This entry lists 8 crystals of space group R3m together with their band gap and effective hole mass, which I obtained from PBEsol calculations in GPAW. I used structures relaxed with PBE as input for these calculations.

| crystal | band gap (eV) | hole mass (mₑ) |
|---|---|---|
| GaBP2 | 0.4 | 0.26 |
| Pb2SeS | 0.7 | 0.62 |
| Al2AsP | 1.3 | 0.27 |
| MgPbSeS | 0.7 | 0.28 |
| VCu3Se3S | 0.8 | 0.60 |
| HfTiPb2O6 | 2.6 | 0.65 |
| MgHfTiPbO6 | 2.7 | 1.69 |
| ZnSiN2 | 0.6 | 0.53 |

Where the effective hole mass is larger, the band gap tends to be larger too, with some exceptions. An exception I find is Pb2SeS, whose effective hole mass (0.62 mₑ) is larger than that of Al2AsP (0.27 mₑ) while its band gap (0.7 eV) is smaller than that of Al2AsP (1.3 eV).

Whether all of these crystals can be made is not something these calculations show. Some of them have only been proposed on paper.